Results for films that contain silver: surface energy, mean nearest-neighbour distance and work function

Here are the surface energy, mean nearest-neighbour distance and work function of 8 films that contain silver. None of these values is taken from experiment: each comes from my own PBE calculation in VASP.

```
crystal           crystal structure    film  surface energy (J/m²)  mean nearest-neighbour distance (Å)  work function (eV)
InAg(11-20)                 WC type   8.1 Å                  0.382                               2.8779                 4.1
In3NiAg(11-20)                 P3m1   7.0 Å                  0.583                               2.7190                 4.2
MgAlAg2(110)                Heusler   9.2 Å                  0.796                               2.8078                 4.3
Ag2Au(0001)               CdI2 type  21.7 Å                  0.807                               2.9187                 4.5
AlAg(001)                  I4_1/amd   6.3 Å                  0.921                               2.8571                 4.4
AlCoAg(11-20)                  P3m1   7.0 Å                  1.117                               2.4777                 4.3
Al3CoNiAg(11-20)               P3m1   8.4 Å                  1.268                               2.4832                 4.7
TaCo2Ag(110)                Heusler   4.3 Å                  1.835                               2.4628                 4.6
```

In this table Al3CoNiAg(11-20) has the largest work function, 4.7 eV, and InAg(11-20) the smallest, 4.1 eV. Crystals with a higher surface energy mostly have a larger work function as well. I note an exception in AlCoAg(11-20) and Ag2Au(0001): AlCoAg(11-20) has the higher surface energy (1.117 J/m², against 0.807 J/m² for Ag2Au(0001)), while its work function of 4.3 eV is smaller than the 4.5 eV of Ag2Au(0001).